Here we compare band gaps for 14 crystals of space group R-3c that contain oxygen. The values come from calculations with PBEsol, run in CP2K. All structures come from an earlier relaxation with r2SCAN. One column is different. The mean atomic mass comes from the formula, not from the calculations.

| crystal | mean atomic mass (u) | band gap (eV) |
|---|---|---|
| Zr3O2 | 61.1 | 0.000 |
| FeCO3 | 23.2 | 0.000 |
| LuPO3 | 50.8 | 0.000 |
| Na2Sb4O11 | 41.7 | 0.905 |
| Ta4Ag2O11 | 65.6 | 2.197 |
| MnCO3 | 23.0 | 2.465 |
| LuAlO3 | 50.0 | 3.218 |
| LiTaO3 | 47.2 | 3.273 |
| LaGaO3 | 51.3 | 3.494 |
| Na2Ta4O11 | 55.6 | 3.543 |
| Li2Ta4O11 | 53.7 | 3.556 |
| LaLuO3 | 72.4 | 3.671 |
| LaAlO3 | 42.8 | 3.682 |
| LuBO3 | 46.8 | 4.968 |

- Compare LuPO3 with LuAlO3. Their mean atomic mass values, 50.8 u and 50.0 u, nearly match. Their band gap values, 0.000 eV and 3.218 eV, clearly do not.
- Compare mean atomic mass with band gap. No clear pattern emerges in this table.
- Group the crystals by whether they contain lanthanum. There are 3 that do, with a mean band gap of 3.616 eV. The others have a mean of 2.193 eV.